**The shear modulus and basal-plane product of resistivity and mean free path of crystals of three elements**

Calculations with PBEsol in Quantum ESPRESSO gave the shear modulus and basal-plane product of resistivity and mean free path of 10 crystals of three elements. The table below shows the results.

| crystal | structure | shear modulus (GPa) | basal-plane product of resistivity and mean free path (×10⁻¹⁶ Ω m²) |
|---|---|---|---|
| Ti2AsC | R-3m | 45 | 7.57 |
| LaRh2Si2 | I4/mmm | 86 | 16.99 |
| TaMoN | P3m1 | 104 | 7.32 |
| HfVB2 | P4/mmm | 117 | 9.37 |
| NbAlRu2 | P4/mmm | 119 | 15.86 |
| TiVC | P4/nmm | 124 | 8.66 |
| TaW2Mo | P4/mmm | 128 | 9.97 |
| TaAlC2 | R-3m | 149 | 15.37 |
| Zr2CN | R-3m | 182 | 10.42 |
| TiNbC2 | P4/mmm | 211 | 9.62 |

LaRh2Si2 has the largest basal-plane product of resistivity and mean free path in the table (16.99 ×10⁻¹⁶ Ω m²). The smallest belongs to TaMoN (7.32 ×10⁻¹⁶ Ω m²). No clear link between the basal-plane product of resistivity and mean free path and the shear modulus appears in these data.